Calculated mean nearest-neighbour distance, formation energy and density of crystals that contain niobium

The table below lists the mean nearest-neighbour distance, formation energy and density of 10 crystals that contain niobium, all calculated with PBEsol in CP2K 2026.2.

```
crystal,structure,mean nearest-neighbour distance (Å),formation energy (eV/atom),density (g/cm³)
TiNbAl2,P4/mmm,2.8170,-0.35,4.966
Ta3NbAl4,I4/mmm,2.8127,-0.23,9.338
Nb2Ag,Fmmm,2.7525,0.07,9.410
NbMn,R-3m,2.5510,0.33,8.531
TaNbS8,P422,2.2743,-0.71,4.789
KNaTaNbO6,F-43m,2.1405,-2.68,5.771
Ta2NbCN2,Pm,2.0786,-1.07,11.951
NbAsO4,Cmmm,2.0095,-1.89,5.300
Ta3NbN4O4,Cm,1.9332,-2.05,7.867
TaNbO5,Pm,1.9209,-2.82,6.107
```

The formation energy and the mean nearest-neighbour distance tend to rise together in this table, although not without exception. Compared with TiNbAl2, NbMn has the higher formation energy (0.33 eV/atom against -0.35 eV/atom), yet its mean nearest-neighbour distance of 2.5510 Å is smaller than the 2.8170 Å of TiNbAl2.

We see this again for NbAsO4 and KNaTaNbO6. Here NbAsO4 has the higher formation energy, -1.89 eV/atom compared with -2.68 eV/atom for KNaTaNbO6. Even so, its mean nearest-neighbour distance is smaller, at 2.0095 Å as opposed to 2.1405 Å. The formation energy ranges from -2.82 eV/atom for TaNbO5 up to 0.33 eV/atom for NbMn. The 4 crystals that contain oxygen have a mean formation energy of -2.36 eV/atom, while the rest have a mean of -0.33 eV/atom.